This entry collects 10 crystals of space group F-43m. For each one, the elastic constant C11, transverse speed of sound, mean nearest-neighbour distance and density were calculated with LDA, and the runs were done in GPAW 26.7.0.

| crystal | C11 (GPa) | transverse speed of sound (km/s) | mean nearest-neighbour distance (Å) | density (g/cm³) |
|---|---|---|---|---|
| LiMgRhSn | 138 | 2.693 | 2.72 | 6.769 |
| TaNbRuW | 482 | 2.868 | 2.72 | 15.000 |
| TaMnAlIr | 433 | 3.060 | 2.60 | 13.924 |
| Fe2CoGe | 299 | 3.009 | 2.41 | 9.315 |
| TaNbW2 | 427 | 2.335 | 2.75 | 16.577 |
| TiTaRuW | 414 | 2.499 | 2.68 | 14.314 |
| TaW2Mo | 511 | 2.779 | 2.73 | 17.126 |
| TiSiO4 | 145 | 3.665 | 1.65 | 1.908 |
| TaRuWMo | 469 | 2.812 | 2.70 | 15.458 |
| TaRuW2 | 473 | 2.678 | 2.70 | 17.714 |

The density mostly follows the elastic constant C11. Crystals whose elastic constant C11 is higher generally show a higher density. Compare TaNbRuW with TaNbW2. The elastic constant C11 is 482 GPa for TaNbRuW and 427 GPa for TaNbW2, so TaNbRuW has the higher elastic constant C11. Even so, its density is lower: 15.000 g/cm³ against 16.577 g/cm³.